## Point defects in crystals that contain iron: calculated change in volume per atom and distance to the site's neighbours

This table collects calculated change in volume per atom and distance to the site's neighbours for 15 point defects in crystals that contain iron, obtained with PET-OMat-S in UPET.

\begin{tabular}{lrrrr}
\hline
crystal & crystal structure & defect & change in volume (\%) & mean distance to neighbours (Å) \\
\hline
Fe11Si5 & Pm-3m & 20\% Sb & 6.018 & 2.551 \\
FeCo6Pt7 & P4/mmm & 14.3\% Pb & 4.877 & 2.857 \\
FeCo2 & P-3m1 & 25\% Pt & 3.905 & 2.570 \\
KFe2As2 & I4/mmm & Zn-doped, cell of 25 atoms & 2.425 & 2.522 \\
MnAlFe2 & Heusler & Mo-doped, cell of 32 atoms & 2.213 & 2.537 \\
Ga4FeCo3 & P4/mmm & Sn-doped, cell of 32 atoms & 1.807 & 2.573 \\
MgFe2SnO6 & R3 & Na-doped, cell of 40 atoms & 1.068 & 2.288 \\
VFeBi & half-Heusler & W-doped, cell of 24 atoms & 0.669 & 2.540 \\
MnFe2Ni6Pt3 & Pmm2 & 8.33\% Li & 0.279 & 2.628 \\
MnFeNi6 & P4/mmm & 4.17\% Li, −2\% biaxial strain in the (001) plane & 0.197 & 2.503 \\
Ti3Fe5 & Im-3m & 16.7\% Co & 0.174 & 2.497 \\
FeNiB2 & Amm2 & 16.7\% Co & -0.112 & 2.138 \\
GaFeO3 & R32 & Si-doped, cell of 40 atoms & -1.426 & 1.847 \\
FeSe & NiAs type & 25\% As & -3.511 & 2.510 \\
FeAs2 & Pnnm & 25\% P & -4.343 & 2.306 \\
\hline
\end{tabular}

- Where the change in volume per atom is larger, the distance to the site's neighbours is usually larger too.
- Against this tendency, Zn-doped KFe2As2 combines a larger change in volume per atom than MnFe2Ni6Pt3 with 8.33% Li (2.425 % against 0.279 %) with a distance to the site's neighbours that is smaller (2.522 Å against 2.628 Å).
- The mean distance to the site's neighbours is 2.667 Å among the 3 crystals that contain cobalt and 2.406 Å among the others.
- The distance to the site's neighbours ranges from 1.847 Å for Si-doped GaFeO3 to 2.857 Å for FeCo6Pt7 with 14.3% Pb.